We calculated the shortest interatomic distances of 9 crystals of three elements. The method was PBEsol, and the program was the unnamed code. The results are in the table. The mean atomic mass was not a result of the calculations. It followed from the formula.

| crystal | mean atomic mass (u) | shortest distance (Å) |
|---|---|---|
| Tl2GeF6 (P-3m1) | 66.15 | 1.822 |
| ScOF (P4/nmm) | 26.65 | 2.077 |
| PbZrO3 (cubic perovskite) | 69.28 | 2.071 |
| SrRuO3 (Imma) | 47.34 | 1.977 |
| Lu3SnC (Pm-3m) | 131.13 | 2.342 |
| BaPbO3 (Imma) | 78.51 | 2.176 |
| Bi2TeO2 (I4/mmm) | 115.51 | 2.335 |
| Ti3AlC (Pm-3m) | 36.52 | 2.070 |
| ZrRuP (Pnma) | 74.42 | 2.386 |

A higher mean atomic mass generally went with a larger shortest interatomic distance. This was a tendency, not a strict rule. The tendency failed for Tl2GeF6 and ScOF. Tl2GeF6 had a higher mean atomic mass (66.15 u against 26.65 u). But its shortest interatomic distance of 1.822 Å was smaller than the 2.077 Å of ScOF. The largest shortest interatomic distance belonged to ZrRuP. It came to 2.386 Å. The smallest belonged to Tl2GeF6, at 1.822 Å.